Calculated data: change in volume per atom and distance to the site's neighbours of 8 point defects in crystals that contain silicon. Method: MACE-MPA-0. Program: MACE.

\begin{tabular}{lrrrr}
\hline
crystal & crystal structure & defect & change in volume (\%) & mean distance to neighbours (Å) \\
\hline
TiSi & Cmmm & As-doped, +0.8\% biaxial strain in the (010) plane, cell of 32 atoms & 2.759 & 2.814 \\
Ni2SiO4 & spinel & In-doped, cell of 28 atoms & 3.291 & 2.164 \\
Si4GeSn3 & R3m & 25\% Al & 2.847 & 2.700 \\
Co3NiSi4 & P4/mmm & 16.7\% Fe & -0.513 & 2.386 \\
RuSi & P2\_13 & 12.5\% Ir & 0.125 & 2.710 \\
FeSi & P2\_13 & Al-doped, cell of 32 atoms & 1.037 & 2.556 \\
Si & diamond & Al-doped, cell of 32 atoms & 1.057 & 2.454 \\
Si3N4 & P6\_3/m & C-doped, cell of 42 atoms & 0.778 & 1.786 \\
\hline
\end{tabular}

No clear trend connects distance to the site's neighbours with change in volume per atom for these crystals.